# Crystals of space group F-43m: calculated band gaps

Using VASP at the G0W0@PBE level, the band gaps were computed for 10 crystals of space group F-43m, and the table below reports them. Structural relaxation was carried out earlier with PBE, and the relaxed structures served as input for these calculations. No calculation is needed for the mean atomic mass, since it follows from the formula alone.

```json
[
  {"crystal": "BaTiSnPbO6", "band gap (eV)": 3.84, "mean atomic mass (u)": 61},
  {"crystal": "BaSrMgWO6", "band gap (eV)": 4.39, "mean atomic mass (u)": 53},
  {"crystal": "BaCaYNbO6", "band gap (eV)": 4.42, "mean atomic mass (u)": 46},
  {"crystal": "BaCaYTaO6", "band gap (eV)": 4.92, "mean atomic mass (u)": 54},
  {"crystal": "CsKSnCl6", "band gap (eV)": 5.12, "mean atomic mass (u)": 56},
  {"crystal": "CsLiMoO4", "band gap (eV)": 6.33, "mean atomic mass (u)": 43},
  {"crystal": "TiGeO4", "band gap (eV)": 6.88, "mean atomic mass (u)": 31},
  {"crystal": "TiSiO4", "band gap (eV)": 6.93, "mean atomic mass (u)": 23},
  {"crystal": "ZrSiO4", "band gap (eV)": 6.96, "mean atomic mass (u)": 31},
  {"crystal": "HfSiO4", "band gap (eV)": 7.03, "mean atomic mass (u)": 45}
]
```

Among all entries, HfSiO4 shows the largest band gap and BaTiSnPbO6 the smallest band gap, with values of 7.03 eV and 3.84 eV respectively. For most pairs of crystals in the table, the one whose mean atomic mass is higher has the smaller band gap.

The tendency does not hold for HfSiO4 and TiGeO4. Here the crystal with the higher mean atomic mass is HfSiO4 (45 u against 31 u), but the band gap of HfSiO4 (7.03 eV) is larger than that of TiGeO4 (6.88 eV). The band gap grows steadily through the series TiSiO4 6.93 eV, ZrSiO4 6.96 eV, HfSiO4 7.03 eV, where one element is replaced by the next one down its group. A mean band gap of 4.39 eV is found for the 4 crystals that contain barium, and one of 6.54 eV for the remaining crystals.